Computed electron affinity, band gap and ionisation energy for sheets that contain tellurium

What the table holds is the electron affinity, band gap and ionisation energy of 12 sheets that contain tellurium, and every value comes from a rev-vdW-DF2 calculation run in CP2K.

```
crystal,form,electron affinity (eV),band gap (eV),ionisation energy (eV)
Bi2TeSe2,3 layers,5.36,0.5,5.9
WTeS,2 layers,4.83,1.0,5.8
BiSbTe3,3 layers,4.71,0.4,5.1
SnSb2Te4,2 layers,4.39,0.4,4.8
Pt3Te2Se4,single layer,4.25,1.0,5.3
MoTe2,3 layers,4.02,0.8,4.9
WTe2,"turned 180°, Te over W",3.77,1.0,4.8
Sn2TeSe,single layer,3.66,0.6,4.2
Ge2TeSe,single layer,3.64,0.7,4.4
AlCuSb4Te8,single layer,3.49,0.2,3.7
GeTe,single layer,3.44,0.9,4.4
PbTe,single layer,3.17,1.2,4.3
```

Broadly, crystals with a larger electron affinity also have a higher ionisation energy, though not every pair follows this. Take Sn2TeSe and GeTe, though. The electron affinity of Sn2TeSe is larger, 3.66 eV to 3.44 eV, but its ionisation energy, at 4.2 eV, is lower than the 4.4 eV of GeTe. If we look down the electron affinity column, Bi2TeSe2 has the largest electron affinity, 5.36 eV, while PbTe has the smallest electron affinity, 3.17 eV.